# Table of elastic constant C13, formation energy and elastic constant C11 for crystals of space group P3m1

Below are calculated elastic constant C13, formation energy and elastic constant C11 for 13 crystals of space group P3m1. Method: PET-OMAD-S, program: UPET.

| crystal | C13 (GPa) | formation energy (eV/atom) | C11 (GPa) |
|---|---|---|---|
| Si5Ge4Sn3C4 | 64 | 0.4578 | 145.7 |
| Li2Ga2SnAs | 22 | −0.2675 | 50.6 |
| HfTiNb2C2N2 | 134 | −1.1673 | 472.6 |
| Ag9Au5 | 97 | −0.0070 | 188.5 |
| Si3Ge4Pb | 32 | 0.1649 | 111.4 |
| In4SbAs3 | 30 | −0.1482 | 78.9 |
| MgZn2CdS4 | 44 | −0.9031 | 96.1 |
| TaSi7C8 | 82 | −0.1708 | 434.0 |
| Ta2WSi3C6 | 149 | 0.1209 | 354.2 |
| Cd8Te3Se4S | 33 | −0.4809 | 65.7 |
| V3Al2WC2 | 112 | −0.4606 | 315.2 |
| NbVN2 | 215 | −0.9276 | 250.0 |
| CsAu3IN | 6 | 0.0977 | 42.0 |

The elastic constant C13 runs from 6 GPa for CsAu3IN up to 215 GPa for NbVN2. On the whole, elastic constant C13 goes up with elastic constant C11: where the elastic constant C11 is higher, the elastic constant C13 tends to be higher too. This does not hold for TaSi7C8 and NbVN2, though: the elastic constant C11 of TaSi7C8 is higher (434.0 GPa compared with 250.0 GPa), yet its elastic constant C13 is lower than that of NbVN2 (82 GPa compared with 215 GPa).